# Gap between filled and empty levels and maximum atomic spin moment of point defects in crystals that contain silicon

Using VASP 6.6.1 at the r2SCAN level, we obtain the gap between filled and empty levels and maximum atomic spin moment for 13 point defects in crystals that contain silicon. The table below summarizes them. All structures enter these calculations after a prior relaxation with LDA.

| crystal | crystal structure | defect | gap between filled and empty levels (eV) | max. spin moment of an atom (μB) |
|---|---|---|---|---|
| SiGeN2O | Cc | N interstitial, cell of 31 atoms | 2.15 | 0.462 |
| SiO2 | P3_221 | Sb-doped, cell of 27 atoms | 1.13 | 0.235 |
| Si5GeN8 | I-4 | Si vacancy (site 2 of 2), cell of 55 atoms | 1.02 | 0.452 |
| Mg2SiSnN4 | I-4 | Sn vacancy, cell of 31 atoms | 0.77 | 0.566 |
| Si3N4 | P6_3/m | Si vacancy, cell of 27 atoms | 0.00 | 0.736 |
| Si2GeN4 | R3m | In-doped, cell of 28 atoms | 0.00 | 0.163 |
| SnSiO4 | Cmmm | Si vacancy, cell of 23 atoms | 0.00 | 0.526 |
| Ag2SiTeO6 | R3 | Bi-doped, cell of 40 atoms | 0.00 | 0.138 |
| La2Si3O9 | P6_3/m | Ga-doped, cell of 28 atoms | 0.00 | 0.121 |
| SiGeSn2O8 | Cmm2 | Sn vacancy (site 1 of 2), cell of 23 atoms | 0.00 | 0.501 |
| SiGeSnN4 | P2_1/m | Ge vacancy, cell of 27 atoms | 0.00 | 0.701 |
| Si3Ge3N8 | Pm | Ga-doped, cell of 28 atoms | 0.00 | 0.196 |
| SiGeO4 | Pc | Ga-doped, cell of 24 atoms | 0.00 | 0.200 |

The maximum atomic spin moment spans a range from 0.121 μB for Ga-doped La2Si3O9 to 0.736 μB for the Si vacancy in Si3N4. Knowing the gap between filled and empty levels of a crystal in this table tells little about its maximum atomic spin moment. A mean maximum atomic spin moment of 0.574 μB characterizes the 4 crystals that contain tin, compared with 0.300 μB for the others.